# Maximum atomic spin moment and maximum gap near the Fermi level across point defects in crystals that contain bismuth, computed values

This report covers 8 point defects in crystals that contain bismuth. Their maximum atomic spin moment and maximum gap near the Fermi level were obtained from HSE06 calculations carried out with VASP. Before these calculations, the structures had already been relaxed with PBE.

```
crystal    crystal structure                                                               defect  max. spin moment of an atom (μB)  max. gap near the Fermi level (eV)
LaFe2BiO6                 R3                                           Co-doped, cell of 30 atoms                               4.1                                2.21
LaBiI6                     –                                  Bi vacancy, sheet, cell of 31 atoms                               0.3                                1.79
K2BiSbO6                  R3                                           Ge-doped, cell of 40 atoms                               0.2                                1.65
KBiTe2                  R-3m  P-doped, −0.8% biaxial strain in the (0001) plane, cell of 28 atoms                               0.1                                1.30
CrBiO3                   R32                                         Bi vacancy, cell of 29 atoms                               3.0                                1.22
Bi2Te3                     –             Bi-on-Te antisite (6-fold site), sheet, cell of 35 atoms                               0.2                                0.73
NbSi2BiO8              I-4m2                                            V-doped, cell of 36 atoms                               0.5                                0.68
LuBi2ClO4             P4/mmm                                    Bi interstitial, cell of 33 atoms                               0.5                                0.37
```

Knowing the maximum gap near the Fermi level of a crystal in this table tells you little about its maximum atomic spin moment. The maximum gap near the Fermi level spans the range from 0.37 eV for the Bi interstitial in LuBi2ClO4 to 2.21 eV for Co-doped LaFe2BiO6.